We calculate the ionisation energy, band gap and electron affinity of 6 films that contain aluminium with optB88-vdW in SIESTA 5.4.2, and the table below gives the results. We relax the crystal structures with r2SCAN before these calculations.

\begin{tabular}{lrrrrr}
\hline
crystal & crystal structure & film & ionisation energy (eV) & band gap (eV) & electron affinity (eV) \\
\hline
AlGa4As5(100) & Imm2 & 8.1 Å & 5.12 & 1.2 & 3.9 \\
GaAlP2(11-20) & P3m1 & 3.8 Å & 5.86 & 2.1 & 3.8 \\
Al4CO4(010) & Cmc2\_1 & 8.6 Å & 5.69 & 0.5 & 5.2 \\
AlGa2Sb3(100) & Imm2 & 8.7 Å & 4.67 & 0.8 & 3.9 \\
AlIn2As3(100) & I-4m2 & 8.4 Å & 5.08 & 1.1 & 3.9 \\
Sc3AlN4(010) & C2/m & 4.6 Å & 3.52 & 0.4 & 3.1 \\
\hline
\end{tabular}

The band gap ranges from 0.4 eV for Sc3AlN4(010) to 2.1 eV for GaAlP2(11-20). We see band gap and ionisation energy move together in most rows: a crystal with a larger band gap usually has a higher ionisation energy. The tendency does not hold for AlIn2As3(100) and Al4CO4(010). Although AlIn2As3(100) has the larger band gap of the two, 1.1 eV against 0.5 eV, its ionisation energy of 5.08 eV is lower than the 5.69 eV of Al4CO4(010). Averaged over the 3 crystals that contain gallium, the band gap is 1.4 eV, against 0.7 eV for the remaining crystals.